### Films with (0001) faces: work function and density of states near the Fermi level

Calculations with PBEsol, carried out in VASP, provide the work function and density of states near the Fermi level of the 7 films with (0001) faces listed in the table below.

\begin{tabular}{lrrrr}
\hline
crystal & crystal structure & film & work function (eV) & DOS within 0.2 eV of the Fermi level (states/eV per atom) \\
\hline
AlIn2Ni2(0001) & – & 10 Å, Al at the surface & 4.4 & 0.34 \\
TaGe2(0001) & – & 11 Å, Ge at the surface & 4.4 & 0.71 \\
HfSn2(0001) & P6\_222 & 5.1 Å & 3.9 & 0.85 \\
Zr3Nb3Al2(0001) & – & 10 Å, Nb at the surface & 4.4 & 1.12 \\
Ti(0001) & P6/mmm & 6.5 Å & 3.4 & 1.29 \\
Rh(0001) & hcp & 8.7 Å & 5.4 & 1.93 \\
YZr(0001) & – & 11 Å, Zr at the surface & 4.0 & 1.99 \\
\hline
\end{tabular}

There is no evident relation in this table between the density of states near the Fermi level of a crystal and its work function. Of the crystals in the table, YZr(0001) has the highest density of states near the Fermi level (1.99 states/eV per atom) and AlIn2Ni2(0001) the lowest (0.34 states/eV per atom).